For 8 phosphorus-doped crystals that contain nitrogen, change in volume per atom, distance to the site's neighbours and substitution energy were calculated with r2SCAN+rVV10 using the unnamed code. The results are given below.

```
crystal     crystal structure                     defect  change in volume (%)  mean distance to neighbours (Å)  substitution energy (eV)
W2N3                 P6_3/mmc  P-doped, cell of 40 atoms                   1.2                            2.460                    -0.086
NbMo3C2N2                P3m1  P-doped, cell of 32 atoms                   2.8                            2.332                     0.323
ZnGaNO                 Pca2_1  P-doped, cell of 32 atoms                   3.9                            2.228                     1.803
CdSiN2                 Pna2_1  P-doped, cell of 32 atoms                   4.2                            2.157                     2.386
Y4HfN5                   I4/m  P-doped, cell of 30 atoms                   3.6                            2.564                     2.411
GaN               zinc blende  P-doped, cell of 54 atoms                   2.4                            2.185                     2.582
Ti2AlN               P6_3/mmc  P-doped, cell of 32 atoms                   3.6                            2.249                     3.713
ZrHf2Ta3N6               P3m1  P-doped, cell of 48 atoms                   2.2                            2.367                     3.896
```

The largest value of substitution energy is found for P-doped ZrHf2Ta3N6, the smallest for P-doped W2N3. The two values are 3.896 eV and -0.086 eV. From these data, no systematic connection between substitution energy and distance to the site's neighbours can be stated.

Defect energies are for neutral defects and for atoms exchanged with the pure elements.